# Crystals that contain oxygen and their calculated band gap and effective hole mass

Below are the band gap and effective hole mass of 10 crystals that contain oxygen. They were calculated with PBE. The program was the unnamed code.

```
crystal     structure  band gap (eV)  hole mass (mₑ)
ZrHf2GeO8         R3m          2.103           1.007
TaAgO3          Fd-3m          0.960           1.114
InAg3Bi2O6       C2/m          1.510           1.649
HfSi2SnO8        Imm2          2.669           1.670
HfSnO4          P-3m1          2.126           1.708
Ga2MoO6      P4_2/mnm          0.624           1.782
Ta2O5            Cmmm          2.220           2.236
HfO2           P2_1/c          4.040           2.481
LaB3O6             C2          4.722           3.331
Na2SO4           Cmcm          4.939           3.780
```

The largest band gap belongs to Na2SO4. The smallest band gap belongs to Ga2MoO6. As a rule, a larger effective hole mass goes with a larger band gap in this table. Ga2MoO6 and ZrHf2GeO8 go against this tendency. The effective hole mass of Ga2MoO6 is larger, at 1.782 mₑ against 1.007 mₑ. Yet its band gap is smaller, at 0.624 eV against 2.103 eV.

Band gaps calculated with PBE are usually smaller than measured ones.